For 13 point defects in crystals that contain silicon, the maximum shift of a host atom and gap between filled and empty levels given in the table were obtained from PBEsol calculations performed with VASP.

| crystal | crystal structure | defect | max. shift of a host atom (Å) | gap between filled and empty levels (eV) |
|---|---|---|---|---|
| Si2Sn3 | Cm | Sn vacancy (site 3 of 6), cell of 29 atoms | 2.150 | 0.000 |
| MgSiN2 | Pna2_1 | Si interstitial, cell of 33 atoms | 0.944 | 1.421 |
| SiO2 | P4_12_12 | Si vacancy, cell of 23 atoms | 0.577 | 0.907 |
| Si2Sn | P3m1 | Si vacancy (next to 1 Si and 3 Sn), cell of 23 atoms | 0.422 | 0.000 |
| Zn2SiO4 | I-42d | Si vacancy, cell of 27 atoms | 0.393 | 0.131 |
| ZnSiN2 | R3m | Si-on-N antisite (next to 3 Si and 1 Zn), cell of 28 atoms | 0.380 | 0.000 |
| Si5SnC6 | Cm | C vacancy (site 3 of 6), cell of 35 atoms | 0.275 | 0.000 |
| Ge2SiN4 | Cc | Si vacancy, cell of 27 atoms | 0.238 | 0.000 |
| La2Ti2SiO9 | C2/m | Si-on-Ti antisite (site 1 of 2), cell of 28 atoms | 0.230 | 2.913 |
| Si2GeN4 | Imma | H interstitial, cell of 29 atoms | 0.224 | 0.000 |
| WMo2Si6 | C222 | Si vacancy (next to 4 Mo, 5 Si and 1 W), cell of 35 atoms | 0.183 | 0.000 |
| Zr2SiGeS2 | P-4m2 | Zr vacancy, cell of 23 atoms | 0.103 | 0.000 |
| Si9Ge | R3m | Si-on-Ge antisite, cell of 40 atoms | 0.037 | 0.447 |

The maximum shift of a host atom ranges from 0.037 Å for the Si-on-Ge antisite in Si9Ge to 2.150 Å for the Sn vacancy in Si2Sn3. The gap between filled and empty levels does not follow the maximum shift of a host atom in any evident way across this set. A mean maximum shift of a host atom of 0.949 Å is found for the 3 crystals that contain tin, against 0.331 Å for the remaining crystals.